**Survey of mean nearest-neighbour distance and transverse speed of sound across crystals of three elements**

For each of 6 crystals of three elements, the mean nearest-neighbour distance and transverse speed of sound given in the table were obtained from PET-OMAD-S calculations carried out with UPET.

```
crystal           mean nearest-neighbour distance (Å)  transverse speed of sound (km/s)
Y3Zn2Ag (P-3m1)                                 3.043                               2.1
CdHg5Te6 (P31m)                                 2.818                               1.2
TaNbSb2 (Pc)                                    2.768                               2.5
Al6As5P (Cm)                                    2.421                               3.3
Co3NiSi8 (Pm-3m)                                2.300                               4.0
Hf4CN3 (Pm-3m)                                  2.262                               3.5
```

The data suggest an inverse tendency: where the transverse speed of sound is higher, the mean nearest-neighbour distance is usually smaller. Y3Zn2Ag and CdHg5Te6 go against this tendency. Y3Zn2Ag has the higher transverse speed of sound of the two (2.1 km/s against 1.2 km/s). Yet its mean nearest-neighbour distance is larger: 3.043 Å against 2.818 Å. Of all entries, Co3NiSi8 has the highest transverse speed of sound and CdHg5Te6 the lowest transverse speed of sound, at 4.0 km/s and 1.2 km/s respectively.